Crystals that contain hydrogen: formation energy and volume per atom

For 9 crystals that contain hydrogen, we calculated the formation energy and volume per atom. The calculations used r2SCAN+D3(BJ) and were carried out in the unnamed plane-wave code.

| crystal | structure | formation energy (eV/atom) | volume per atom (Å³) |
|---|---|---|---|
| TeH5C9ClO | P-1 | -0.0978 | 12.0 |
| ZnH10C10I4N2 | P2_1/c | -0.2403 | 15.8 |
| H2C4SN | P2_1/c | 0.0213 | 11.5 |
| CuH12C4N20F2 | P4nc | -0.1362 | 8.9 |
| TeH6C8 | P2_1 | 0.0288 | 11.8 |
| NaHf2HO5 | Cm | -2.8928 | 12.5 |
| MgAl2H8 | P-3m1 | -0.0752 | 12.1 |
| PtH12C12N2Cl4 | P-1 | -0.2344 | 11.4 |
| H2C9S2N2Cl2 | P-1 | 0.0261 | 13.5 |

Of all the crystals here, TeH6C8 has the highest formation energy, at 0.0288 eV/atom. NaHf2HO5 has the lowest, at -2.8928 eV/atom. Sorting the crystals by formation energy does not sort them by volume per atom in any recognisable way.